## Distance to the site's neighbours and change in volume per atom of potassium-doped crystals

The table below holds calculated values of distance to the site's neighbours and change in volume per atom for 17 potassium-doped crystals. All of them come from PET-MAD-S 1.6 runs in UPET.

```
crystal     crystal structure                     defect  mean distance to neighbours (Å)  change in volume (%)
BaPd2As2               I4/mmm  K-doped, cell of 25 atoms                             3.51                  -0.6
SrSi2                I4_1/amd  K-doped, cell of 30 atoms                             3.34                   0.3
BaGa6Ir                P4/mmm  K-doped, cell of 32 atoms                             3.43                  -0.3
NaMo3Se3               P6_3/m  K-doped, cell of 28 atoms                             3.47                   2.5
Ba2ZrTaO6              P4/mmm  K-doped, cell of 30 atoms                             2.96                  -0.9
RbCaF3       cubic perovskite  K-doped, cell of 35 atoms                             3.12                  -0.4
SrB6                    Pm-3m  K-doped, cell of 56 atoms                             3.08                  -0.1
Rb4Au7Sn2                R-3m  K-doped, cell of 26 atoms                             3.87                  -0.3
Rb2TeBr6                Fm-3m  K-doped, cell of 36 atoms                             3.81                  -0.4
Cs2P3                    Fmmm  K-doped, cell of 30 atoms                             3.52                  -1.4
RbCu4S3                P4/mmm  K-doped, cell of 32 atoms                             3.66                  -0.8
LaPd2Sb2               P4/nmm  K-doped, cell of 30 atoms                             3.61                   0.5
BaSrZrGeO6              F-43m  K-doped, cell of 40 atoms                             2.85                  -0.9
SrCd                CsCl type  K-doped, cell of 32 atoms                             3.56                   0.6
BaZn2                    Imma  K-doped, cell of 24 atoms                             3.82                  -0.3
SrCu4As2                 R-3m  K-doped, cell of 28 atoms                             3.39                   0.9
LaVGe3               P6_3/mmc  K-doped, cell of 30 atoms                             3.17                   0.0
```

Across these crystals, the change in volume per atom does not follow the distance to the site's neighbours in any clear way. K-doped BaPd2As2 and K-doped NaMo3Se3 have nearly the same distance to the site's neighbours (3.51 Å and 3.47 Å) but clearly different changes in volume per atom (-0.6 % and 2.5 %). The distance to the site's neighbours peaks at 3.87 Å for K-doped Rb4Au7Sn2 and bottoms out at 2.85 Å for K-doped BaSrZrGeO6.